Crystals that contain magnesium: computed band gap, mean nearest-neighbour distance and density

We calculated the band gap, mean nearest-neighbour distance and density of 6 crystals that contain magnesium. The method was SCAN, and the program was GPAW. The results are in the table. Unlike the other columns, the mean atomic mass was not computed. It was derived from the formula.

| crystal | structure | mean atomic mass (u) | band gap (eV) | mean nearest-neighbour distance (Å) | density (g/cm³) |
|---|---|---|---|---|---|
| MgSc | CsCl type | 34.6 | 0.000 | 3.111 | 2.480 |
| MgCdSn2O6 | R3 | 47.0 | 2.464 | 2.058 | 6.508 |
| MgSe | zinc blende | 51.6 | 3.321 | 2.572 | 3.273 |
| LaMg3 | Fm-3m | 53.0 | 0.000 | 3.245 | 3.342 |
| MgCuSb | half-Heusler | 69.9 | 0.000 | 2.662 | 5.989 |
| MgPb2SeS2 | I4/mmm | 97.0 | 1.306 | 2.708 | 6.525 |

Band gap and mean nearest-neighbour distance tended to move in opposite directions. A larger band gap usually came with a smaller mean nearest-neighbour distance. An exception appeared with MgSe. Its band gap of 3.321 eV exceeded the 2.464 eV of MgCdSn2O6. Its mean nearest-neighbour distance of 2.572 Å was nonetheless larger than that of MgCdSn2O6, which was 2.058 Å. Of all the crystals, LaMg3 reached the largest mean nearest-neighbour distance: 3.245 Å. MgCdSn2O6 had the smallest mean nearest-neighbour distance: 2.058 Å.